# Calculated effective electron mass and volume per atom for a set of crystals of four elements

The effective electron mass and volume per atom of 10 crystals of four elements were determined by SCAN calculations in VASP and are presented below.

| crystal | structure | electron mass (mₑ) | volume per atom (Å³) |
|---|---|---|---|
| KYSn2O6 | Fm-3m | 0.2 | 12.998 |
| ZnBeSn2As4 | I-42m | 0.1 | 23.634 |
| CsMo2BiO8 | P-3m1 | 1.5 | 21.760 |
| Sc4Au4GeSn3 | P-43m | 0.6 | 21.441 |
| HfSnPb2O6 | Fm-3m | 0.3 | 13.578 |
| Ag2PtI3Br | Amm2 | 0.4 | 30.546 |
| BaHf2PbO6 | Pmm2 | 0.9 | 14.161 |
| La3AgGeS7 | P6_3 | 1.0 | 23.274 |
| HfPbBi2O6 | Pmm2 | 0.6 | 16.958 |
| Y2Sc5InN8 | C222 | 0.3 | 12.398 |

Within this table, no clear relation between the effective electron mass and the volume per atom is apparent. The mean effective electron mass is 0.3 mₑ for the 4 crystals that contain tin and 0.8 mₑ for all others.